For 14 crystals that contain indium, the table lists minimum direct gaps as calculated at the HSE06 level in the unnamed plane-wave code. The crystal structures were relaxed beforehand with PBE. Note on the table: the mean atomic mass is taken from the formula and is not a calculated quantity.

| crystal | mean atomic mass (u) | minimum direct gap (eV) |
|---|---|---|
| Sc4InN5 (R-3m) | 36.5 | 2.59 |
| InCuO2 (R-3m) | 52.6 | 2.41 |
| GaInAsP (R3m) | 72.6 | 0.91 |
| Y3InN4 (R-3m) | 54.7 | 2.54 |
| AlInP2 (R3m) | 50.9 | 2.01 |
| Ga3In2Sb5 (C2) | 104.8 | 0.23 |
| AlInCdO4 (R3m) | 45.5 | 2.53 |
| Sc3In2N5 (C2/m) | 43.5 | 2.87 |
| Sc3In2N5 (R-3m) | 43.5 | 3.10 |
| Al3In2BN6 (P3m1) | 33.8 | 1.09 |
| GaInAsP (P-4m2) | 72.6 | 1.00 |
| GaInAs2 (R3m) | 83.6 | 0.21 |
| ScGaIn2O6 (R3) | 44.0 | 3.88 |
| AgInTe2 (I-42d) | 119.5 | 0.85 |

As a rule, a larger minimum direct gap goes with a lower mean atomic mass here, with some exceptions. Y3InN4 goes against this. Its minimum direct gap is larger than that of Al3In2BN6 (2.54 eV against 1.09 eV), yet its mean atomic mass is higher (54.7 u against 33.8 u). Taking only the 4 crystals that contain scandium, the mean minimum direct gap is 3.11 eV, compared with 1.38 eV for all other entries.